Below, 12 crystals of three elements are listed together with their formation energy and elastic constant C44, which were obtained from rVV10 calculations in the unnamed plane-wave code.

\begin{tabular}{lrrr}
\hline
crystal & structure & formation energy (eV/atom) & C44 (GPa) \\
\hline
B3AsN2 & P6\_3/mmc & 0.4283 & 3 \\
ReTeSe & P-3m1 & 0.1479 & 13 \\
MnGeTe3 & R-3 & -0.0744 & 8 \\
TiMo3Te8 & P-6m2 & -0.2597 & 13 \\
AsTeI & P3m1 & -0.3060 & 14 \\
PtSeO & P3m1 & -0.3778 & 34 \\
MgAsSe3 & R-3 & -0.4735 & 9 \\
In2SeS & P6\_3mc & -0.5413 & 8 \\
Zr3Te5Se & R3 & -0.9171 & 13 \\
TaWS4 & P-6m2 & -1.0121 & 10 \\
CdGe2Cl6 & P-3m1 & -1.0974 & 7 \\
TaNb3S8 & P-3m1 & -1.1467 & 14 \\
\hline
\end{tabular}

The lowest elastic constant C44 was calculated for B3AsN2 and the highest for PtSeO, with values of 3 GPa and 34 GPa respectively. No consistent trend of the elastic constant C44 with the formation energy could be identified in the table.